# Band gap and formation energy computed for crystals of space group C2/m

For 7 crystals of space group C2/m, the table reports the band gap and formation energy, computed at the PBEsol level in VASP. Mean atomic masses are included for reference. They follow from the formula of each crystal.

```
crystal     band gap (eV)  formation energy (eV/atom)  mean atomic mass (u)
CdN4                0.000                      0.4730                 33.69
Y3InN4              0.958                     −1.3721                 54.70
YAgW2O8             2.909                     −2.3164                 57.70
Co4Ru               0.000                      0.1206                 67.36
Ta4WC5              0.000                     −0.5002                 96.77
Na2BiSbTe4          0.753                     −0.4793                110.89
SnPb4Te5            0.439                     −0.3565                158.55
```

The band gap and the formation energy broadly move in opposite directions: where the band gap is larger, the formation energy is usually lower. The tendency does not hold for SnPb4Te5 and Ta4WC5. Although the band gap of SnPb4Te5 is larger (0.439 eV compared with 0.000 eV), its formation energy, −0.3565 eV/atom, is higher than that of Ta4WC5, −0.5002 eV/atom.